Listed below are 13 crystals that contain sulfur together with their formation energy, density and volume per atom. These values were obtained from calculations with rev-vdW-DF2 performed in VASP. Values of the mean atomic mass were taken from the chemical formula and did not come from the calculations.

| crystal | structure | formation energy (eV/atom) | density (g/cm³) | mean atomic mass (u) | volume per atom (Å³) |
|---|---|---|---|---|---|
| Mg2CdSnS4 | Pmm2 | -0.7331 | 3.42 | 51 | 24.773 |
| PdGeS3 | C2/m | -0.4426 | 4.26 | 55 | 21.436 |
| Ge4TeSeS2 | Pmm2 | -0.2050 | 5.07 | 70 | 22.989 |
| VMoSe2S2 | P-6m2 | -0.8531 | 5.47 | 61 | 18.674 |
| BePbSeS | P6_3mc | -0.5878 | 6.08 | 82 | 22.334 |
| PtMoS4 | P2/m | -0.4639 | 6.25 | 70 | 18.562 |
| TiWSe3S | P3m1 | -0.8642 | 6.76 | 83 | 20.484 |
| WSnSe2S2 | P-6m2 | -0.3506 | 6.78 | 87 | 21.424 |
| TiW3Se3S5 | P3m1 | -0.8949 | 7.19 | 83 | 19.168 |
| WMo3Se7S | P3m1 | -0.6898 | 7.25 | 88 | 20.177 |
| Pd2Pt2TeSe6S | P1 | -0.2438 | 7.57 | 103 | 22.588 |
| TaReW2S8 | P2/m | -0.7205 | 7.64 | 83 | 17.966 |
| Pt2Se3S | Cm | -0.3963 | 9.11 | 110 | 20.014 |

A tendency was apparent for the mean atomic mass to be higher in crystals whose density was higher. An exception to this tendency was TaReW2S8: its density was higher than that of WSnSe2S2 (7.64 g/cm³ against 6.78 g/cm³), yet its mean atomic mass was lower (83 u against 87 u). The density difference between WSnSe2S2 and TaReW2S8 arose from the space per atom: the atoms of WSnSe2S2 occupied 21.424 Å³ and those of TaReW2S8 17.966 Å³, which more than offset the greater mean atomic mass of WSnSe2S2. Separating the 3 crystals that contain platinum from the others gave a mean density of 7.64 g/cm³ for the former and 5.99 g/cm³ for the latter. The density was highest for Pt2Se3S, at 9.11 g/cm³, and lowest for Mg2CdSnS4, at 3.42 g/cm³.